Results for crystals that contain gold: bulk modulus, density and longitudinal speed of sound

Using UPET 0.3.1 at the PET-MAD-S 1.6 level, I obtained the bulk modulus, density and longitudinal speed of sound of 12 crystals that contain gold, as listed below.

| crystal | bulk modulus (GPa) | density (g/cm³) | longitudinal speed of sound (km/s) |
|---|---|---|---|
| AuPt (R-3m) | 182.7 | 19.9 | 3.39 |
| CdAu4 (R-3m) | 108.9 | 16.4 | 2.79 |
| YAu (CsCl type) | 78.8 | 10.2 | 3.42 |
| CuAu3Bi4 (P2/m) | 78.2 | 12.5 | 2.87 |
| In3Ag7Au2 (Amm2) | 74.4 | 10.9 | 3.03 |
| Au2S (Pn-3m) | 69.4 | 9.5 | 2.84 |
| K3NaAu8 (P3m1) | 62.6 | 10.7 | 2.95 |
| InAu2Sb3 (Imm2) | 60.8 | 8.6 | 3.00 |
| AlGa2Au3Te6 (Cm) | 49.3 | 6.9 | 3.17 |
| In2AuSb3 (P-3m1) | 47.1 | 8.2 | 2.68 |
| K3AuSi3Ge (Pmn2_1) | 23.6 | 3.3 | 3.35 |
| K6Au2Si5Ge3 (Pm) | 23.3 | 3.5 | 3.30 |

The bulk modulus is highest for AuPt, with 182.7 GPa, and lowest for K6Au2Si5Ge3, with 23.3 GPa. In most cases, the crystal with the higher bulk modulus also has the higher density. One counterexample is YAu compared with In3Ag7Au2. Its bulk modulus is higher (78.8 GPa versus 74.4 GPa), while its density is lower (10.2 g/cm³ versus 10.9 g/cm³). The mean bulk modulus is 36.5 GPa among the 3 crystals that contain potassium and 83.3 GPa among the others.